### Volume per atom and density of crystals that contain scandium

Here we look at 6 crystals that contain scandium. For each one, PBE+U calculations in Quantum ESPRESSO gave the volume per atom and density shown in the table.

\begin{tabular}{lrrr}
\hline
crystal & structure & volume per atom (Å³) & density (g/cm³) \\
\hline
ScCuTe2 & P3m1 & 27.090 & 5.57 \\
ScInCu2O4 & C2/m & 13.744 & 5.30 \\
ScCuS2 & P3m1 & 18.870 & 3.80 \\
Sc2Ti2O7 & C2/m & 13.436 & 3.34 \\
Sc2TiSiO7 & Cm & 12.594 & 3.33 \\
Sc2Si2O7 & C2/m & 11.790 & 3.30 \\
\hline
\end{tabular}

Among these crystals, Sc2Si2O7 has the lowest density (3.30 g/cm³) and ScCuTe2 the highest (5.57 g/cm³). Where the density is higher, the volume per atom is usually larger too. One pair that goes against it is ScInCu2O4 (density 5.30 g/cm³, volume per atom 13.744 Å³) and ScCuS2 (density 3.80 g/cm³, volume per atom 18.870 Å³). ScInCu2O4 has the higher density, yet its volume per atom is smaller. In g/cm³, density is 1.6605 times the mean atomic mass in u divided by the volume per atom in Å³. Take the 3 crystals that contain copper. Their mean density is 4.89 g/cm³, against 3.32 g/cm³ for the others.